In this example, SevenNet 0.13.0 and SevenNet-l3i5 were used to calculate the volume per atom, elastic constant C11 and elastic constant C33 for 14 crystals of space group I-4m2, and the results are collected in the table below.

```
crystal,volume per atom (Å³),C11 (GPa),C33 (GPa)
B7SbN6,7.316,613.6,320
TiSi2SnO8,10.457,373.9,421
HfSi2SnO8,10.996,367.2,418
ZrSi2SnO8,11.177,348.3,409
FeCoB2,7.950,319.7,306
NbAlO4,11.912,304.6,212
LaTaSi2O8,12.035,302.9,408
NdFeCoGe2,16.766,191.6,151
GdFeCoGe2,16.219,182.7,169
Al5In2P7,22.353,133.5,108
AlCuAu2,15.803,113.5,150
ZrSi2Ge3,23.487,106.2,123
MgZn2Se3,24.761,80.0,68
MgHg2Te2Se,34.107,58.1,43
```

Next, compare elastic constant C33 and elastic constant C11. In this table, a higher elastic constant C33 usually goes along with a higher elastic constant C11. Not every pair follows it. Compare HfSi2SnO8 and B7SbN6: the elastic constant C33 of HfSi2SnO8 is 418 GPa, that of B7SbN6 is 320 GPa, but for the elastic constant C11 we find 367.2 GPa for HfSi2SnO8 and 613.6 GPa for B7SbN6, so the elastic constant C11 of HfSi2SnO8 is lower. Consider the series TiSi2SnO8 421 GPa, ZrSi2SnO8 409 GPa, HfSi2SnO8 418 GPa. From one crystal to the next, a single element is replaced by the one below it in the same group, yet the elastic constant C33 follows no single direction.